# Oxygen vacancies in crystals that contain oxygen: maximum shift of a host atom, defect formation energy and outward shift of the neighbours

The table below lists the maximum shift of a host atom, defect formation energy and outward shift of the neighbours of 6 oxygen vacancies in crystals that contain oxygen, as calculated with r2SCAN+rVV10 in VASP.

```
crystal  crystal structure                                      defect  max. shift of a host atom (Å)  defect formation energy (eV)  mean outward shift of neighbours (Å)
CdH2O2               P-3m1                 O vacancy, cell of 29 atoms                            1.2                          3.65                                 −1.17
NiH2O2               P-3m1                 O vacancy, cell of 44 atoms                            1.1                          3.66                                 −1.06
SnO                 P4/nmm                 O vacancy, cell of 31 atoms                            0.0                          4.36                                 −0.04
GeSnO2              P4/nmm  O vacancy (next to 4 Ge), cell of 31 atoms                            0.1                          4.41                                  0.00
CrClO                 Pmmn                 O vacancy, cell of 23 atoms                            0.1                          5.40                                 −0.01
MgO              rock salt                 O vacancy, cell of 31 atoms                            0.0                          7.67                                  0.01
```

- The highest defect formation energy in the table is found for the O vacancy in MgO (7.67 eV), the lowest for the O vacancy in CdH2O2 (3.65 eV).
- Crystals with a larger outward shift of the neighbours mostly have a higher defect formation energy as well.
- This does not hold for the O vacancy in GeSnO2 and the O vacancy in CrClO. The outward shift of the neighbours of the O vacancy in GeSnO2 is larger (0.00 Å against −0.01 Å), but its defect formation energy is lower (4.41 eV against 5.40 eV).

For the defect energies, neutral defects were assumed, and atoms were taken as exchanged with the pure elements.